For 12 crystals of space group P6/mmm, the Fermi velocities shown below come from calculations with SCAN, run in VASP. Before these calculations, the crystal structures had been relaxed with r2SCAN. The mean atomic mass is not a result of the calculations. It follows directly from the chemical formula.

| crystal | mean atomic mass (u) | mean Fermi velocity (×10⁵ m/s) |
|---|---|---|
| LaZn2 | 89.9 | 3.40 |
| BaLi2 | 50.4 | 4.62 |
| LaAg2 | 118.2 | 4.71 |
| LaAl2 | 64.3 | 5.13 |
| LaCd2 | 121.2 | 5.19 |
| LaGa2 | 92.8 | 5.26 |
| LaCu2 | 88.7 | 5.70 |
| SrGa2 | 75.7 | 5.76 |
| BaTl2 | 182.0 | 5.83 |
| BaSi2 | 64.5 | 5.90 |
| YGa2 | 76.1 | 6.98 |
| BaAu2 | 177.1 | 7.59 |

BaAu2 tops the list for Fermi velocity with 7.59 ×10⁵ m/s, while LaZn2 comes last with 3.40 ×10⁵ m/s. As for Fermi velocity and mean atomic mass, the table gives no sign that one tracks the other. For Fermi velocity, the 6 crystals that contain lanthanum average 4.90 ×10⁵ m/s, against 6.11 ×10⁵ m/s for the others.